Shear modulus, Poisson's ratio, bulk modulus and density across crystals that contain aluminium, computed values

The values in the table are computed ones: the shear modulus, Poisson's ratio, bulk modulus and density of 14 crystals that contain aluminium, from BEEF-vdW runs in VASP.

```
crystal       structure  shear modulus (GPa)  Poisson's ratio  bulk modulus (GPa)  density (g/cm³)
Mg2Al2Te2S3       P-3m1                 13.7           0.2511               22.92              3.3
TiAl             P4/mmm                 70.3           0.2467              115.38              3.8
Al4Cu2AsPSe4       C222                 31.4           0.2910               64.65              4.0
Ca2NbAlO6         Fm-3m                102.0           0.2503              170.17              4.2
Y3Al4Ni           Im-3m                 24.4           0.3394               67.75              4.2
TiNbAl2          P4/mmm                 66.7           0.2817              130.58              4.9
AlCuTe2           I-42d                 23.0           0.2887               46.85              5.0
Al2CuAgTe4          I-4                 18.7           0.3101               42.93              5.0
AlAgTe2           I-42d                 15.2           0.3280               39.05              5.0
Zr2AlB6            R-3m                185.5           0.1715              220.55              5.2
Sr2NbAlO6         Fm-3m                103.8           0.2374              163.08              5.3
AlFe          CsCl type                 97.9           0.2637              174.52              5.8
NbAlPb2O6         Fm-3m                 86.9           0.2780              166.72              8.4
AlGaIr2          P4/mmm                 56.3           0.3800              215.83             14.2
```

The shear modulus and the bulk modulus broadly move together here. Where the shear modulus is higher, the bulk modulus is mostly higher too. Compare Sr2NbAlO6 with AlGaIr2. Although Sr2NbAlO6 has a higher shear modulus (103.8 GPa versus 56.3 GPa), its bulk modulus is lower (163.08 GPa versus 215.83 GPa).